The table below gives the density, shear modulus, Poisson's ratio and bulk modulus of 10 crystals of space group P312, calculated with PET-MAD-S 1.6 in UPET 0.3.1.

| crystal | density (g/cm³) | shear modulus (GPa) | Poisson's ratio | bulk modulus (GPa) |
|---|---|---|---|---|
| Ti6V3WSi6 | 5.67 | 105.14 | 0.2246 | 155.82 |
| Ta6CN2 | 15.44 | 122.63 | 0.2857 | 244.64 |
| Ta6C2N | 15.23 | 130.53 | 0.2846 | 259.46 |
| Ti6VW3Si6 | 7.38 | 104.30 | 0.2496 | 173.49 |
| Nb6C2N | 7.87 | 68.95 | 0.3538 | 212.80 |
| CaMoGeO6 | 4.57 | 49.73 | 0.3116 | 115.42 |
| SrMoGeO6 | 4.88 | 44.02 | 0.3233 | 109.88 |
| BaMoGeO6 | 5.12 | 37.33 | 0.3361 | 101.45 |
| MoGePbO6 | 6.46 | 40.22 | 0.3286 | 103.93 |
| CdMoSiO6 | 5.49 | 55.75 | 0.3324 | 147.74 |

On the whole, the bulk modulus and the density rise together: a higher bulk modulus mostly goes with a higher density. For CaMoGeO6 and BaMoGeO6, the relation is reversed. The bulk modulus of CaMoGeO6 is higher (115.42 GPa against 101.45 GPa), but its density is lower (4.57 g/cm³ against 5.12 g/cm³). The 3 crystals that contain carbon have a mean density of 12.85 g/cm³, while the others have a mean of 5.65 g/cm³. Along the group series CaMoGeO6 4.57 g/cm³, SrMoGeO6 4.88 g/cm³, BaMoGeO6 5.12 g/cm³, the density increases without a break. Among these crystals, Ta6CN2 has the highest density (15.44 g/cm³) and CaMoGeO6 the lowest (4.57 g/cm³). The calculations do not settle whether these crystals can all be made, and some are purely hypothetical.